This table lists the band gap and mean nearest-neighbour distance of 14 sheets that contain germanium. The values were calculated with PBEsol in SIESTA.

| crystal | band gap (eV) | mean nearest-neighbour distance (Å) |
|---|---|---|
| Ge4TeSe3 | 0.918 | 2.589 |
| Ge2TeSe | 0.873 | 2.630 |
| GeSnI2F2 | 1.433 | 2.685 |
| Cr2GeSnTe6 | 0.279 | 2.685 |
| MgGeSn2O4 | 2.621 | 2.080 |
| Ge3SnSe2S2 | 1.047 | 2.521 |
| GeSb2Te3Se | 0.248 | 2.921 |
| GeSnTe4 | 0.000 | 2.868 |
| GeSeS | 0.000 | 2.473 |
| MgGe2SnO4 | 2.397 | 2.051 |
| GeSb2Te4 | 0.408 | 2.974 |
| GeO | 2.080 | 2.100 |
| GeBi2Te3Se | 0.213 | 2.967 |
| Ge2Sn2P2IBr | 0.964 | 2.624 |

Crystals with a larger band gap tend to have a smaller mean nearest-neighbour distance. This is a general trend and not a strict rule. The trend does not hold for GeSnI2F2 and GeSeS. GeSnI2F2 has a band gap of 1.433 eV, while GeSeS has 0.000 eV. However, GeSnI2F2 has a mean nearest-neighbour distance of 2.685 Å, which is larger than the 2.473 Å of GeSeS.